# Computed elastic constant C11, volume per atom, elastic constant C44 and maximum zone-centre phonon frequency without LO shift for crystals that contain hafnium

The table lists elastic constant C11, volume per atom, elastic constant C44 and maximum zone-centre phonon frequency without LO shift for 10 crystals that contain hafnium, calculated with PET-OMAD-S in UPET.

```
crystal        structure  C11 (GPa)  volume per atom (Å³)  C44 (GPa)  max. phonon at Γ, no LO shift (cm⁻¹)
Hf2Ge2SeS           P4mm     199.93                17.627         69                                255.26
Hf3Ge3N8            R-3m     394.85                11.597        101                                785.56
HfSnSe4              I-4      19.64                30.533         12                                236.76
Zr3Hf2TiN6          P3m1     425.34                11.248        187                                560.28
HfRuWC             P-6m2     408.66                13.563         67                                649.37
Hf2MoN3            P-3m1     382.59                10.901        186                                584.86
Hf2Au             I4/mmm     179.71                19.844         82                                158.91
HfNiSn      half-Heusler     234.74                18.386         62                                222.58
HfSO               P2_13     213.50                14.885         60                                595.02
HfNi2Si2          I4/mmm     242.47                13.257         91                                522.96
```

A larger volume per atom generally goes with a lower elastic constant C44, though not in every case. Hf2Au and HfSO go against this tendency. Hf2Au has the larger volume per atom (19.844 Å³ against 14.885 Å³), yet its elastic constant C44 is higher: 82 GPa against 60 GPa. Averaged over the 3 crystals that contain nitrogen, elastic constant C44 is 158 GPa. Over the remaining crystals it is 63 GPa.